Computed maximum zone-centre phonon frequency without LO shift and mean nearest-neighbour distance for crystals of two elements

The table we put together listed the maximum zone-centre phonon frequency without LO shift and mean nearest-neighbour distance of 15 crystals of two elements, all calculated with PW91 in SIESTA 5.4.2.

| crystal | max. phonon at Γ, no LO shift (cm⁻¹) | mean nearest-neighbour distance (Å) |
|---|---|---|
| ScN (P6_3/mmc) | 502.11 | 2.151 |
| Al2O3 (C2/m) | 805.14 | 1.805 |
| AlAs (rock salt) | 175.23 | 2.665 |
| GaIr (CsCl type) | 168.96 | 2.660 |
| TiAu (CsCl type) | 128.66 | 2.831 |
| MnF2 (rutile) | 467.47 | 2.104 |
| GaSb (wurtzite) | 214.33 | 2.697 |
| TiSi (rock salt) | 386.73 | 2.553 |
| IrO2 (Pa-3) | 678.43 | 2.015 |
| BaAl2 (cubic Laves) | 237.86 | 3.191 |
| CrSi2 (fluorite) | 301.46 | 2.482 |
| MoC (rock salt) | 381.60 | 2.190 |
| TiC (rock salt) | 508.93 | 2.171 |
| TiO2 (P3_221) | 967.26 | 1.820 |
| Ni3B (R-3c) | 663.01 | 1.931 |

Looking down the mean nearest-neighbour distance column, BaAl2 came out on top with 3.191 Å, while Al2O3 was at the other end with 1.805 Å. On the whole, mean nearest-neighbour distance and maximum zone-centre phonon frequency without LO shift pulled in opposite directions here. Where the mean nearest-neighbour distance was larger, the maximum zone-centre phonon frequency without LO shift was mostly lower. One exception was BaAl2 against GaIr. BaAl2 had the larger mean nearest-neighbour distance (3.191 Å against 2.660 Å), yet its maximum zone-centre phonon frequency without LO shift was higher, 237.86 cm⁻¹ against 168.96 cm⁻¹.